Computed values: change in volume per atom and distance to the site's neighbours of point defects in crystals that contain tantalum

This table holds calculated change in volume per atom and distance to the site's neighbours for 12 point defects in crystals that contain tantalum. The method was PBE+D3(BJ), run in VASP.

| crystal | crystal structure | defect | change in volume (%) | mean distance to neighbours (Å) |
|---|---|---|---|---|
| Ta2CS2 | R-3m | Bi-doped, cell of 35 atoms | 3.290 | 2.99 |
| TaMoTe2S2 | P3m1 | 25% Bi | 0.228 | 2.98 |
| Ta2WMoSe8 | Imm2 | 12.5% Sb | 0.852 | 2.94 |
| TaSe2 | P6_3/mmc | Bi-doped, cell of 24 atoms | 3.974 | 2.82 |
| TaWSe2S2 | P-6m2 | 11.1% Bi | 1.254 | 2.79 |
| TaMo3S8 | Imm2 | 6.25% Sb | 1.133 | 2.76 |
| Hf3Ta2Se4S6 | P3m1 | P-doped, cell of 45 atoms | -0.928 | 2.55 |
| TaWS4 | P-6m2 | 25% Cl | -0.080 | 2.52 |
| TaMoSe2S2 | P3m1 | 12.5% Cl, −1.5% biaxial strain in the (0001) plane | -1.237 | 2.47 |
| Ta2CuS4 | P3m1 | P-doped, cell of 28 atoms | -0.065 | 2.45 |
| TaWTe2Se2 | P3m1 | S-doped, cell of 24 atoms | -1.525 | 2.45 |
| TaW2MoSe8 | Pmm2 | P-doped, cell of 24 atoms | -1.259 | 2.42 |

In most pairs of crystals, the one with the larger change in volume per atom also has the larger distance to the site's neighbours. TaWSe2S2 with 11.1% Bi is an exception. Its change in volume per atom is larger than that of TaMoTe2S2 with 25% Bi, 1.254 % against 0.228 %. Yet its distance to the site's neighbours is smaller, 2.79 Å against 2.98 Å. In distance to the site's neighbours, Bi-doped Ta2CS2 leads the table with 2.99 Å. P-doped TaW2MoSe8 comes last with 2.42 Å.